### Calculated elastic constant C44 and elastic constant C12 for crystals of space group P-6m2

Calculated values of elastic constant C44 and elastic constant C12 follow for 11 crystals of space group P-6m2. Method: PET-MAD-S 1.6. Program: UPET 0.3.1. Note on the mass column: it is taken from the formula and was not calculated.

| crystal | mean atomic mass (u) | C44 (GPa) | C12 (GPa) |
|---|---|---|---|
| Ti4AlBiC2 | 56.4 | 58 | 85.9 |
| Ti12GaIn2Sn | 62.0 | 51 | 107.2 |
| Ta2Nb3C5 | 70.1 | 24 | 123.1 |
| TaNbCN | 75.0 | 86 | 130.4 |
| K2ZnCdSb2 | 83.3 | 13 | 23.6 |
| Ta4NbN5 | 88.7 | 208 | 139.9 |
| W4MoN5 | 90.1 | 84 | 203.4 |
| Al2In3Ag3 | 90.3 | 8 | 59.1 |
| Cs3BrCl2 | 91.6 | 9 | 10.9 |
| La2Se2S | 93.6 | 8 | 61.3 |
| Sr2Ag2SbAs | 97.9 | 27 | 42.1 |

Crystals with a higher elastic constant C12 mostly have a higher elastic constant C44 as well. La2Se2S and K2ZnCdSb2 do not fit. With 61.3 GPa against 23.6 GPa, La2Se2S has the higher elastic constant C12. Its elastic constant C44, 8 GPa, is nonetheless lower than that of K2ZnCdSb2, 13 GPa.

The same kind of exception occurs for Ta2Nb3C5 and Ti4AlBiC2. Ta2Nb3C5 has the higher elastic constant C12, 123.1 GPa compared with 85.9 GPa. Its elastic constant C44, however, is lower, 24 GPa compared with 58 GPa. The 3 crystals that contain nitrogen have a mean elastic constant C44 of 126 GPa. The others average 25 GPa.